Results for crystals that contain manganese: formation energy, bulk modulus and volume per atom

For 19 crystals that contain manganese, the formation energy, bulk modulus and volume per atom were calculated with MACE-MPA-0 in MACE 0.3.16. The results follow.

```
crystal      structure  formation energy (eV/atom)  bulk modulus (GPa)  volume per atom (Å³)
MnCoNi3Pt3        P4mm                      -0.118                 207                13.284
NdMn6Si5Ge        P6mm                      -0.385                 116                13.822
MnCo3Ge3Pb          R3                       0.052                 101                14.484
Mg5MnTe4Se2         Cm                      -0.894                  38                31.727
Mn2Fe3Ni7         Pmmm                      -0.057                 175                11.475
Mn2ReSnC        P4/mmm                       0.067                 133                12.846
Mn5Co3NiPt        P4mm                      -0.117                 174                12.720
MnHg5Te4Se2         Cm                      -0.218                  37                34.038
Mn2AsP          Pmn2_1                      -0.479                 115                12.934
Mn5CdSe6          C2/m                      -0.400                  59                20.977
MnCuAg2         P4/mmm                       0.184                  97                15.957
MnFeW2Si4         Pmm2                      -0.096                 151                13.102
MnFe2PtGe2        P3m1                      -0.159                  65                13.628
Li2MnSnS4        I-42m                      -0.864                  41                22.080
Ta2MnFe         P4/mmm                      -0.241                 242                14.267
MnZnCd2S4           Cm                      -0.657                  54                23.605
MnFeNi6          Fm-3m                      -0.113                 211                11.271
Mn2Cu2SbAs        P4mm                       0.039                  55                16.110
Mn2N             P-31m                      -0.366                 101                 9.796
```

Where the volume per atom is larger, the bulk modulus is mostly lower. The trend does not hold for Ta2MnFe against Mn2N. Although Ta2MnFe has a larger volume per atom, 14.267 Å³ compared with 9.796 Å³, its bulk modulus of 242 GPa is higher than the 101 GPa of Mn2N. Ta2MnFe shows the highest bulk modulus of the set, 242 GPa, and MnHg5Te4Se2 the lowest, 37 GPa.